Point defects in crystals that contain silicon compared by maximum atomic spin moment and maximum gap near the Fermi level

For 13 point defects in crystals that contain silicon, the maximum atomic spin moment and maximum gap near the Fermi level were calculated with PBE0 in VASP 6.6.1. The results are listed in the table below. Structural relaxation preceded the calculations and was done with PBE.

| crystal | crystal structure | defect | max. spin moment of an atom (μB) | max. gap near the Fermi level (eV) |
|---|---|---|---|---|
| Si5Ge7 | Cm | Si vacancy (site 4 of 5), cell of 35 atoms | 0.000 | 0.27 |
| Si3Sn | P3m1 | P-doped, cell of 36 atoms | 0.062 | 0.64 |
| Si | I-43m | Al-doped, cell of 46 atoms | 0.048 | 1.39 |
| TiSiC2 | R3m | Nb-doped, cell of 28 atoms | 0.121 | 1.90 |
| SiC | zinc blende | Ga-doped, cell of 32 atoms | 0.073 | 2.07 |
| Si3Ge3N8 | R3 | N vacancy (next to 3 Si), cell of 27 atoms | 0.100 | 2.11 |
| Si3SnC4 | P3m1 | Sc-doped, +1.5% biaxial strain in the (0001) plane, cell of 32 atoms | 0.135 | 2.13 |
| TiSiO4 | Cmmm | V-doped, cell of 24 atoms | 0.939 | 3.40 |
| Hf2SiGeO8 | I-4 | Ta-doped, cell of 24 atoms | 0.770 | 3.65 |
| ZrSiO4 | I-4m2 | Ta-doped, −3.6% biaxial strain in the (001) plane, cell of 30 atoms | 0.668 | 3.68 |
| SiC2N4 | Pn-3m | Al-doped, cell of 28 atoms | 0.211 | 4.05 |
| Si3N4 | I-43d | In-doped, cell of 28 atoms | 0.096 | 4.79 |
| Si2GeO6 | C2 | 25% Al | 0.249 | 4.96 |

As a rule, a larger maximum atomic spin moment goes with a larger maximum gap near the Fermi level, though not in every case. V-doped TiSiO4 and In-doped Si3N4 run against this tendency. Although the maximum atomic spin moment of V-doped TiSiO4 is larger, 0.939 μB as against 0.096 μB, its maximum gap near the Fermi level (3.40 eV) is smaller than that of In-doped Si3N4 (4.79 eV). Likewise, Ta-doped Hf2SiGeO8 has a larger maximum atomic spin moment than Al-doped SiC2N4 (0.770 μB versus 0.211 μB), while the maximum gap near the Fermi level of Ta-doped Hf2SiGeO8 is smaller (3.65 eV versus 4.05 eV). Averaged over the 4 crystals that contain oxygen, the maximum gap near the Fermi level is 3.92 eV, compared with 2.15 eV for the rest.